### Computed minimum direct gap and ionisation energy of selected films that contain oxygen

The table lists the minimum direct gap and ionisation energy of 8 films that contain oxygen, calculated with TM in VASP. Before these calculations, the structures were relaxed with a different method, HSE06.

```
crystal,crystal structure,film,minimum direct gap (eV),ionisation energy (eV)
SrTa2O6(11-20),P-31m,10.6 Å,4.249,7.6
ScZrTaO6(100),P4_2nm,7.2 Å,3.590,7.5
HfO2(110),P2_1/c,7.2 Å,3.259,6.1
ZnSiO3(11-20),R-3,9.5 Å,3.040,7.1
NbGaO4(001),P2/c,4.9 Å,2.872,7.0
GaBiTeO6(11-20),P312,10.4 Å,2.552,7.0
CaSnO3(10-11),R-3,18.2 Å,1.878,5.0
Ga2O3(010),Pbcn,7.5 Å,1.150,6.6
```

Crystals with a higher ionisation energy mostly have a larger minimum direct gap as well. GaBiTeO6(11-20) and HfO2(110) break the pattern. The ionisation energy is 7.0 eV for GaBiTeO6(11-20) and 6.1 eV for HfO2(110), yet the minimum direct gap of GaBiTeO6(11-20), 2.552 eV, is smaller than the 3.259 eV of HfO2(110). The ionisation energy ranges from 5.0 eV for CaSnO3(10-11) to 7.6 eV for SrTa2O6(11-20).